## Crystals of space group P4/mmm that contain sulfur: lattice parameter a and density of states near the Fermi level

For 6 crystals of space group P4/mmm that contain sulfur, the table gives the lattice parameter a and density of states near the Fermi level that WC calculations in SIESTA yield. The calculations do not produce the mean atomic mass. It follows from the formula.

```
crystal	a (Å)	DOS within 0.2 eV of the Fermi level (states/eV per atom)	mean atomic mass (u)
Al2TeS	3.9304	0.344	53.41
La2NiSiS6	4.5662	0.348	55.70
NaLaSn2S6	4.8970	0.197	59.17
KLaSn2S6	4.9270	0.194	60.78
CsLaSn2S6	4.9699	0.191	70.16
Ga2TeS	3.9462	0.345	74.78
```

The density of states near the Fermi level ranges from 0.191 states/eV per atom for CsLaSn2S6 to 0.348 states/eV per atom for La2NiSiS6. Crystals with a larger lattice parameter a mostly have a lower density of states near the Fermi level. La2NiSiS6 runs against this tendency: its lattice parameter a is larger than that of Al2TeS (4.5662 Å against 3.9304 Å), yet its density of states near the Fermi level is higher (0.348 states/eV per atom against 0.344 states/eV per atom).